## Band gaps of crystals that contain caesium, a worked exercise

Consider the following 7 crystals that contain caesium. Their band gaps were calculated using Quantum ESPRESSO 7.5 at the BLYP level, and the results are given in the table. The crystal structures had been relaxed beforehand with r2SCAN. The mean atomic mass is not a result of the calculations. It follows directly from the chemical formula.

```
crystal                     band gap (eV)  mean atomic mass (u)
CsRbSr2Cl6 (Amm2)                    5.34                    61
CsReO4 (I4_1/amd)                    4.32                    64
CsGeBr2Cl (Cm)                       1.48                    80
CsPbBr3 (cubic perovskite)           1.76                   116
Cs2PdI6 (I4/mmm)                     0.57                   126
CsRbAu2 (P4/mmm)                     0.57                   153
CsAu (CsCl type)                     1.22                   165
```

The mean atomic mass and the band gap broadly move in opposite directions: the crystals with a higher mean atomic mass are, for the most part, those with a smaller band gap. Compare CsAu with Cs2PdI6: CsAu has the higher mean atomic mass, 165 u as against 126 u, and yet its band gap (1.22 eV) is larger than that of Cs2PdI6 (0.57 eV).